For 6 crystals that contain bromine, the table gives the band gaps as calculated with PBEsol+SOC in FLEUR MaX-R8.1. The geometries come from an earlier relaxation with PBEsol. The mean atomic mass is not a result of the calculations but follows from the formula.

| crystal | structure | band gap (eV) | mean atomic mass (u) |
|---|---|---|---|
| AgBr | rock salt | 0.414 | 93.9 |
| NaBr | rock salt | 3.904 | 51.4 |
| KBr | rock salt | 4.170 | 59.5 |
| RbBr | rock salt | 4.058 | 82.7 |
| CsBr | rock salt | 4.153 | 106.4 |
| KBr | CsCl type | 3.940 | 59.5 |

The band gap of KBr (rock salt), 4.170 eV, is the largest in the table, and that of AgBr, 0.414 eV, is the smallest. The mean atomic mass does not follow the band gap in any clear way here. Nearly equal in band gap (4.170 eV and 4.153 eV), KBr (rock salt) and CsBr differ clearly in mean atomic mass (59.5 u and 106.4 u).